## Calculated distance to the site's neighbours and change in volume per atom of lead-doped crystals

The table below lists the distance to the site's neighbours and change in volume per atom of 9 lead-doped crystals, all calculated with PBEsol in the unnamed code.

\begin{tabular}{lrrrr}
\hline
crystal & crystal structure & defect & mean distance to neighbours (Å) & change in volume (\%) \\
\hline
SrCu2Sb2 & Cmme & Pb-doped, cell of 30 atoms & 2.712 & 0.59 \\
CoSn2 & I4/mcm & Pb-doped, cell of 24 atoms & 3.152 & 0.86 \\
AlIn4Sb5 & Cm & Pb-doped, cell of 30 atoms & 2.942 & 1.19 \\
Si & diamond & Pb-doped, cell of 54 atoms & 2.560 & 1.34 \\
Sc4C3 & I-43d & Pb-doped, cell of 28 atoms & 2.337 & 1.79 \\
FeRuBi2O6 & R3 & Pb-doped, cell of 40 atoms & 2.386 & 3.18 \\
InCuSe2 & I-42d & Pb-doped, cell of 32 atoms & 2.889 & 4.90 \\
GaInCu2O4 & Pmma & Pb-doped, cell of 32 atoms & 2.298 & 5.22 \\
LiH & rock salt & Pb-doped, cell of 54 atoms & 2.303 & 7.02 \\
\hline
\end{tabular}

Crystals with a larger distance to the site's neighbours tend, on the whole, to have a smaller change in volume per atom. Compare Pb-doped AlIn4Sb5 with Pb-doped SrCu2Sb2: Pb-doped AlIn4Sb5 has the larger distance to the site's neighbours, 2.942 Å as against 2.712 Å, and yet its change in volume per atom (1.19 %) is larger than that of Pb-doped SrCu2Sb2 (0.59 %).